This entry records surface energy, mean nearest-neighbour distance and minimum direct gap of 15 films with (0001) faces. The values were calculated with PBEsol, using Quantum ESPRESSO 7.5.

| crystal | crystal structure | film | surface energy (J/m²) | mean nearest-neighbour distance (Å) | minimum direct gap (eV) |
|---|---|---|---|---|---|
| Rb3Sb(0001) | P6_3/mmc | 22.3 Å | 0.2 | 3.67 | 0.391 |
| Zr2HfS6(0001) | P-3m1 | 8.7 Å | 0.8 | 2.54 | 0.394 |
| In2S3(0001) | R-3c | 5.9 Å | 0.3 | 2.45 | 1.336 |
| AlP(0001) | R-3m | 6.6 Å | 0.8 | 2.25 | 1.809 |
| Y2O3(0001) | R-3c | 10.0 Å | 1.5 | 2.16 | 2.573 |
| Sc2O3(0001) | P-3m1 | 5.6 Å | 0.6 | 2.11 | 3.969 |
| CaSnO3(0001) | R-3 | 5.1 Å | 0.8 | 2.10 | 2.981 |
| CdSnO3(0001) | R-3 | 15.0 Å | 0.6 | 2.09 | 1.448 |
| ScInO3(0001) | R-3 | 14.4 Å | 1.2 | 2.06 | 2.947 |
| MgSnO3(0001) | R-3 | 9.4 Å | 1.0 | 1.99 | 3.137 |
| ZnSnO3(0001) | R-3 | 9.4 Å | 0.5 | 1.98 | 2.106 |
| Ti3Zn2O8(0001) | R-3m | 14.1 Å | 0.3 | 1.93 | 2.419 |
| LiNbO3(0001) | R-3 | 18.9 Å | 0.3 | 1.93 | 3.984 |
| Ga2O3(0001) | R-3c | 9.0 Å | 1.1 | 1.88 | 2.960 |
| Al2O3(0001) | R-3c | 8.7 Å | 1.8 | 1.80 | 4.883 |

The largest minimum direct gap was found for Al2O3(0001), at 4.883 eV. The smallest minimum direct gap was that of Rb3Sb(0001), at 0.391 eV. A tendency showed between minimum direct gap and mean nearest-neighbour distance: as one rose, the other mostly fell. Sc2O3(0001) and Ti3Zn2O8(0001) did not fit the tendency. Sc2O3(0001) had the larger minimum direct gap, 3.969 eV against 2.419 eV, and still the larger mean nearest-neighbour distance, 2.11 Å against 1.93 Å.